# Ionisation energy, surface energy and minimum direct gap of films with (010) faces: calculated values

For 10 films with (010) faces, the ionisation energy, surface energy and minimum direct gap given here were obtained from calculations with PBEsol, performed in Quantum ESPRESSO.

| crystal | crystal structure | film | ionisation energy (eV) | surface energy (J/m²) | minimum direct gap (eV) |
|---|---|---|---|---|---|
| K4NaCl5(010) | Immm | 6.2 Å | 6.222 | 0.124 | 4.925 |
| ZnCd3Te4(010) | Cm | 9.0 Å | 5.375 | 0.228 | 1.743 |
| BiF3(010) | Pnma | 3.6 Å | 8.307 | 0.322 | 4.272 |
| BaSeS(010) | Cc | 9.6 Å | 4.372 | 0.554 | 1.376 |
| Ga2AsP(010) | Cm | 17.6 Å | 5.031 | 0.697 | 1.309 |
| Al5SbAs2P2(010) | Imm2 | 8.1 Å | 4.935 | 0.790 | 0.905 |
| KY2AgO4(010) | C2/m | 3.4 Å | 3.839 | 0.875 | 2.232 |
| Sc2GaN3(010) | Immm | 8.9 Å | 4.093 | 1.082 | 0.947 |
| ZrHfO4(010) | P2_1/c | 4.8 Å | 7.623 | 1.239 | 4.357 |
| GaHO2(010) | Pnma | 7.4 Å | 6.714 | 1.368 | 2.582 |

Crystals with a higher ionisation energy generally have a larger minimum direct gap as well, although the relation is not strict. One deviation concerns Ga2AsP(010) and KY2AgO4(010). The ionisation energy is higher for Ga2AsP(010), at 5.031 eV against 3.839 eV, but the minimum direct gap of Ga2AsP(010), 1.309 eV, is smaller than that of KY2AgO4(010), 2.232 eV.